## Crystals that contain oxygen: band gap, formation energy and mean nearest-neighbour distance

This table covers 9 crystals that contain oxygen. It shows band gap, formation energy and mean nearest-neighbour distance. These were computed with PBEsol, using VASP.

| crystal | structure | band gap (eV) | formation energy (eV/atom) | mean nearest-neighbour distance (Å) |
|---|---|---|---|---|
| LuAlO3 | P2_1/m | 3.7 | -3.330 | 1.9704 |
| Ca3NbVO8 | Cm | 3.5 | -2.932 | 1.8888 |
| ScZr2TlO6 | Amm2 | 3.3 | -2.818 | 2.0210 |
| ZnCdWMoO8 | P2 | 2.5 | -1.885 | 1.8849 |
| ZrSn3O8 | P2 | 2.3 | -2.189 | 2.0411 |
| CaSn2PbO6 | P4mm | 1.3 | -1.847 | 2.1202 |
| SiPbO4 | Pmn2_1 | 0.3 | -1.662 | 1.8918 |
| Ba2CoHgO4 | P4/mmm | 0.0 | -1.714 | 2.1486 |
| BaCr2SnO6 | P4/mmm | 0.0 | -2.004 | 2.0617 |

Crystals with a higher formation energy mostly have a smaller band gap. The tendency does not hold for CaSn2PbO6 and BaCr2SnO6. The formation energy is -1.847 eV/atom for CaSn2PbO6 and -2.004 eV/atom for BaCr2SnO6. The band gap is 1.3 eV for CaSn2PbO6 and 0.0 eV for BaCr2SnO6, so larger for CaSn2PbO6. The formation energy ranges from -3.330 eV/atom for LuAlO3 to -1.662 eV/atom for SiPbO4.

The band gaps here come from PBEsol. Such gaps are usually smaller than measured ones. A caveat: calculations of this kind cannot tell us if every crystal here can be made. Some are known only on paper.